Computed surface energy, work function and density of states near the Fermi level for films with (11-20) faces

Listed below are the surface energy, work function and density of states near the Fermi level of 19 films with (11-20) faces, as calculated with PBEsol in VASP.

```
crystal	crystal structure	film	surface energy (J/m²)	work function (eV)	DOS within 0.2 eV of the Fermi level (states/eV per atom)
RhRu(11-20)	R-3m	5.3 Å	3.11	4.78	1.516
Zr2Al(11-20)	P6_3/mmc	9.7 Å	1.82	4.14	1.175
NbAlMo(11-20)	P3m1	4.5 Å	2.36	4.48	1.095
CoNiO2(11-20)	R-3m	4.2 Å	1.53	4.70	1.034
BaPdAs(11-20)	P-6m2	10.8 Å	0.90	3.43	0.771
SnTeSe(11-20)	P3m1	4.1 Å	0.39	4.75	0.650
SrMn2As2(11-20)	P-3m1	4.0 Å	0.88	3.47	0.633
TiTaWC3(11-20)	P3m1	4.6 Å	3.52	4.27	0.591
AuSbTe2(11-20)	R3m	8.3 Å	0.49	4.91	0.589
MoN(11-20)	P6_3/mmc	5.7 Å	2.60	4.24	0.570
CaAlSi(11-20)	P-6m2	6.3 Å	1.14	4.06	0.566
TaW2C3(11-20)	P-6m2	7.3 Å	3.72	4.55	0.563
NiRuGe4(11-20)	R-3m	8.1 Å	1.13	4.61	0.539
Al6Ag(11-20)	R-3	7.5 Å	1.06	4.20	0.365
Al2Ga2PdGe(11-20)	R3m	8.6 Å	0.91	4.49	0.335
Si3C(11-20)	R3m	10.0 Å	0.98	4.75	0.310
Sb(11-20)	R-3m	4.3 Å	0.36	4.29	0.284
LiMoC2(11-20)	R-3m	7.7 Å	0.80	4.79	0.269
GaInSb2(11-20)	R3m	6.7 Å	0.49	4.62	0.075
```

As far as this table goes, surface energy does not follow work function in any clear way. A close match in work function does not mean a close match in surface energy. RhRu(11-20) has 4.78 eV and Si3C(11-20) 4.75 eV, yet the surface energy is 3.11 J/m² for the one and 0.98 J/m² for the other.